The table lists density of states near the Fermi level, formation energy and lattice parameter a for 10 crystals with the rock-salt structure. All values were calculated with r2SCAN+D3(BJ) in VASP.

```json
[
  {"crystal": "GdN", "DOS within 0.2 eV of the Fermi level (states/eV per atom)": 0.03, "formation energy (eV/atom)": -1.9059, "a (Å)": 4.95},
  {"crystal": "CuSe", "DOS within 0.2 eV of the Fermi level (states/eV per atom)": 0.50, "formation energy (eV/atom)": -0.1236, "a (Å)": 5.07},
  {"crystal": "AsS", "DOS within 0.2 eV of the Fermi level (states/eV per atom)": 0.59, "formation energy (eV/atom)": 0.2067, "a (Å)": 5.29},
  {"crystal": "LuS", "DOS within 0.2 eV of the Fermi level (states/eV per atom)": 0.40, "formation energy (eV/atom)": -2.2344, "a (Å)": 5.33},
  {"crystal": "CuTe", "DOS within 0.2 eV of the Fermi level (states/eV per atom)": 0.47, "formation energy (eV/atom)": 0.0101, "a (Å)": 5.42},
  {"crystal": "GaSe", "DOS within 0.2 eV of the Fermi level (states/eV per atom)": 0.39, "formation energy (eV/atom)": -0.4125, "a (Å)": 5.43},
  {"crystal": "HgS", "DOS within 0.2 eV of the Fermi level (states/eV per atom)": 0.43, "formation energy (eV/atom)": -0.1205, "a (Å)": 5.50},
  {"crystal": "GdP", "DOS within 0.2 eV of the Fermi level (states/eV per atom)": 0.06, "formation energy (eV/atom)": -1.8094, "a (Å)": 5.71},
  {"crystal": "GdAs", "DOS within 0.2 eV of the Fermi level (states/eV per atom)": 0.06, "formation energy (eV/atom)": -1.7679, "a (Å)": 5.85},
  {"crystal": "HgBr", "DOS within 0.2 eV of the Fermi level (states/eV per atom)": 0.56, "formation energy (eV/atom)": -0.3309, "a (Å)": 6.12}
]
```

A higher formation energy mostly goes with a higher density of states near the Fermi level. This is a tendency, not a strict rule. Compare GdAs with LuS. The formation energy of GdAs is higher: -1.7679 eV/atom against -2.2344 eV/atom. The density of states near the Fermi level of GdAs is lower: 0.06 states/eV per atom against 0.40 states/eV per atom. Split the table by whether the crystals contain gadolinium. The 3 that do have a mean formation energy of -1.8277 eV/atom. The others have a mean of -0.4293 eV/atom.